Density and mean nearest-neighbour distance of crystals that contain oxygen

This table covers 10 crystals that contain oxygen. Its columns give the density and mean nearest-neighbour distance, computed with PET-OMat-S+D3(BJ) using UPET 0.3.1. Keep in mind that the mean atomic mass is not computed. It is fixed by the formula.

```
crystal  structure  mean atomic mass (u)  density (g/cm³)  mean nearest-neighbour distance (Å)
YBiTeO2       I4mm                    91            7.881                                2.491
YTaO4         P2_1                    56            7.782                                2.049
AlPO4       P3_121                    20            2.608                                1.573
MgGeO3        P4mm                    29            4.168                                1.865
MgZnO2      P4/mmm                    30            5.230                                2.125
YTaO4         P2/c                    56            7.496                                1.984
ZrTiO4        P2/c                    34            4.344                                1.957
TiO2          Pbca                    27            4.083                                1.879
GeO2        P6_322                    35            3.283                                1.745
SrTiO3         R3m                    37            5.060                                2.074
```

In the table, YBiTeO2 has the largest mean nearest-neighbour distance. That value is 2.491 Å. At the other end sits AlPO4, with 1.573 Å. The mean nearest-neighbour distance and the density tend to move together. A larger mean nearest-neighbour distance usually comes with a higher density. There can be exceptions.

Compare MgZnO2 with YTaO4 (P2_1). The mean nearest-neighbour distance is 2.125 Å for MgZnO2 and 2.049 Å for YTaO4 (P2_1). The density is 5.230 g/cm³ for MgZnO2 and 7.782 g/cm³ for YTaO4 (P2_1). So here the trend breaks, since the density of MgZnO2 is lower. The same thing happens with SrTiO3 and YTaO4 (P2/c). SrTiO3 has a mean nearest-neighbour distance of 2.074 Å, and YTaO4 (P2/c) has 1.984 Å. That gives SrTiO3 the larger mean nearest-neighbour distance. But in density it is 5.060 g/cm³ against 7.496 g/cm³, so SrTiO3's density is lower. The mean nearest-neighbour distance of YTaO4 (P2/c) is 1.984 Å. That of ZrTiO4 is 1.957 Å, nearly the same. But their density values, 7.496 g/cm³ and 4.344 g/cm³, are clearly apart.